The table lists formation energy, lattice parameter a, basal-plane Drude plasma energy and basal-plane product of resistivity and mean free path for 9 crystals of space group R3m, all calculated with PBEsol in Quantum ESPRESSO.

| crystal | formation energy (eV/atom) | a (Å) | basal-plane Drude plasma energy (eV) | basal-plane product of resistivity and mean free path (×10⁻¹⁶ Ω m²) |
|---|---|---|---|---|
| ZrHfC | -0.710 | 3.28 | 4.23 | 12.8 |
| ZrTiC | -0.667 | 3.18 | 3.85 | 12.8 |
| Nb2AlC | -0.585 | 3.08 | 5.54 | 9.4 |
| TaNbVC2 | -0.574 | 3.07 | 4.63 | 13.1 |
| Ti2InN | -1.213 | 3.04 | 3.58 | 15.2 |
| NbVCN | -0.886 | 3.03 | 5.72 | 7.8 |
| Ti2GaN | -1.336 | 2.97 | 3.98 | 13.4 |
| Ti2AlN | -1.288 | 2.95 | 4.09 | 12.8 |
| V2AlC | -0.577 | 2.87 | 4.73 | 8.9 |

At the top of the range, Ti2InN reaches a basal-plane product of resistivity and mean free path of 15.2 ×10⁻¹⁶ Ω m². At the bottom stands NbVCN with 7.8 ×10⁻¹⁶ Ω m². On the whole, the crystals with a larger basal-plane product of resistivity and mean free path are those with a lower basal-plane Drude plasma energy, with some exceptions. Against the trend, the basal-plane Drude plasma energy of TaNbVC2 (4.63 eV) is higher than that of ZrTiC (3.85 eV), even though the basal-plane product of resistivity and mean free path of TaNbVC2 is larger, 13.1 ×10⁻¹⁶ Ω m² against 12.8 ×10⁻¹⁶ Ω m². On average, the basal-plane product of resistivity and mean free path is 13.6 ×10⁻¹⁶ Ω m² for the 4 crystals that contain titanium and 10.4 ×10⁻¹⁶ Ω m² for the others. Step by step down the group, the basal-plane product of resistivity and mean free path goes up: Ti2AlN 12.8 ×10⁻¹⁶ Ω m², Ti2GaN 13.4 ×10⁻¹⁶ Ω m², Ti2InN 15.2 ×10⁻¹⁶ Ω m².